# Point defects in crystals that contain indium: change in volume per atom and density of states near the Fermi level

We calculated the change in volume per atom and density of states near the Fermi level of 9 point defects in crystals that contain indium with PBEsol. The runs were done in the unnamed code. The table shows the results.

| crystal | crystal structure | defect | change in volume (%) | DOS within 0.4 eV of the Fermi level (states/eV per atom) |
|---|---|---|---|---|
| InTe | rock salt | Zn-doped, cell of 32 atoms | -1.368 | 0.405 |
| LaInCu2 | Heusler | Pd-doped, cell of 32 atoms | 0.494 | 0.462 |
| Ba10Al10InBi | Pmm2 | 10% Y | -2.009 | 0.564 |
| In2Ni3Se2 | R-3m | S-doped, cell of 28 atoms | -0.726 | 0.498 |
| La2Al3In | Pmm2 | 8.33% Zn | -0.347 | 0.600 |
| InPd3 | I4/mmm | Ni-doped, cell of 32 atoms | -0.745 | 0.642 |
| BaIn9Ir2 | P6/mmm | Cd-doped, cell of 24 atoms | -0.458 | 0.235 |
| Zr2InC | P6_3/mmc | Ge-doped, cell of 32 atoms | -1.216 | 0.320 |
| Nb2InC | P6_3/mmc | W-doped, cell of 32 atoms | -0.572 | 0.443 |

The density of states near the Fermi level is highest for Ni-doped InPd3 (0.642 states/eV per atom) and lowest for Cd-doped BaIn9Ir2 (0.235 states/eV per atom). In this table, the density of states near the Fermi level does not follow the change in volume per atom in any clear way.